### Results for crystals of space group R32 that contain sulfur: band gap and lattice parameter a

We computed band gap and lattice parameter a with PBE in GPAW for 6 crystals of space group R32 that contain sulfur, and the table gives the results. The mean atomic mass in the table is not a calculated result: it follows directly from the chemical formula.

```
crystal    band gap (eV)  mean atomic mass (u)  a (Å)
Ag3SI              0.264                  96.5  7.142
Zr3Te2S            0.000                  93.5  6.388
Zr2CdHgS6          0.900                  68.8  6.673
GaInS3             0.168                  56.1  6.450
Ni3S2              0.000                  48.0  5.722
Mn4S3O3            0.000                  36.4  5.496
```

The lattice parameter a runs from 5.496 Å for Mn4S3O3 up to 7.142 Å for Ag3SI. The band gap and the lattice parameter a move in the same direction for most of these crystals, with a larger band gap generally meaning a larger lattice parameter a. The tendency does not hold for Zr2CdHgS6 and Ag3SI. The band gap is 0.900 eV for Zr2CdHgS6 and 0.264 eV for Ag3SI, while the lattice parameter a is 6.673 Å and 7.142 Å respectively, so the lattice parameter a of Zr2CdHgS6 is smaller. Measured band gaps are usually larger than those from PBE.